Calculations with PBE, run in VASP 6.6.1, provide the maximum atomic spin moment, volume per atom and band gap of the 10 crystals that contain oxygen below.

| crystal | structure | max. spin moment of an atom (μB) | volume per atom (Å³) | band gap (eV) |
|---|---|---|---|---|
| CdCu2SnO4 | P-3m1 | 0.188 | 15.2 | 0.0 |
| Hf2TiNbO8 | C2/m | 0.536 | 12.1 | 0.0 |
| RuBiO3 | cubic perovskite | 0.793 | 12.6 | 0.0 |
| LiMoP2O8 | P3 | 0.886 | 15.8 | 0.0 |
| Ni3TeO6 | R3 | 1.511 | 10.7 | 0.4 |
| CrO2 | P4_2/mnm | 2.108 | 9.6 | 0.0 |
| TaMoO4 | Cmmm | 2.231 | 12.0 | 0.0 |
| BaCaMn2O6 | P-6m2 | 2.720 | 13.2 | 0.2 |
| BaCrO2 | P4/mmm | 3.002 | 15.7 | 0.0 |
| AlFeBi2O6 | R3 | 3.957 | 12.3 | 0.9 |

The volume per atom ranges from 9.6 Å³ for CrO2 to 15.8 Å³ for LiMoP2O8. The volume per atom and the band gap show no clear relation in this table.